## Minimum optical phonon frequency, maximum zone-centre phonon frequency without LO shift and shear modulus for a set of crystals of two elements

This table gives calculated values of the minimum optical phonon frequency, maximum zone-centre phonon frequency without LO shift and shear modulus for 9 crystals of two elements. All values come from PET-OMAD-S calculations run in UPET 0.3.1.

```json
[
  {"crystal": "Ba3Si2", "structure": "P4_32_12", "min. optical phonon at Γ (cm⁻¹)": 31.9, "max. phonon at Γ, no LO shift (cm⁻¹)": 343, "shear modulus (GPa)": 16},
  {"crystal": "In2Se3", "structure": "R-3c", "min. optical phonon at Γ (cm⁻¹)": 41.6, "max. phonon at Γ, no LO shift (cm⁻¹)": 208, "shear modulus (GPa)": 17},
  {"crystal": "Al5Cu", "structure": "Pmmm", "min. optical phonon at Γ (cm⁻¹)": 98.3, "max. phonon at Γ, no LO shift (cm⁻¹)": 325, "shear modulus (GPa)": 30},
  {"crystal": "Al5Cu6", "structure": "C2/c", "min. optical phonon at Γ (cm⁻¹)": 54.1, "max. phonon at Γ, no LO shift (cm⁻¹)": 351, "shear modulus (GPa)": 31},
  {"crystal": "PdSb2", "structure": "Pa-3", "min. optical phonon at Γ (cm⁻¹)": 65.9, "max. phonon at Γ, no LO shift (cm⁻¹)": 193, "shear modulus (GPa)": 34},
  {"crystal": "SiGe9", "structure": "I-4m2", "min. optical phonon at Γ (cm⁻¹)": 60.2, "max. phonon at Γ, no LO shift (cm⁻¹)": 380, "shear modulus (GPa)": 41},
  {"crystal": "Si13Ge", "structure": "R3", "min. optical phonon at Γ (cm⁻¹)": 124.7, "max. phonon at Γ, no LO shift (cm⁻¹)": 501, "shear modulus (GPa)": 50},
  {"crystal": "Al3Mo2", "structure": "I4/mmm", "min. optical phonon at Γ (cm⁻¹)": 135.1, "max. phonon at Γ, no LO shift (cm⁻¹)": 374, "shear modulus (GPa)": 59},
  {"crystal": "MoB", "structure": "I4_1/amd", "min. optical phonon at Γ (cm⁻¹)": 152.3, "max. phonon at Γ, no LO shift (cm⁻¹)": 659, "shear modulus (GPa)": 175}
]
```

As a tendency, a crystal with a higher maximum zone-centre phonon frequency without LO shift also has a higher shear modulus. Ba3Si2 and PdSb2 go against this tendency. The maximum zone-centre phonon frequency without LO shift is 343 cm⁻¹ for Ba3Si2 and 193 cm⁻¹ for PdSb2, so it is higher for Ba3Si2, but the shear modulus of Ba3Si2 is lower: 16 GPa compared with 34 GPa. The maximum zone-centre phonon frequency without LO shift ranges from 193 cm⁻¹ for PdSb2 to 659 cm⁻¹ for MoB.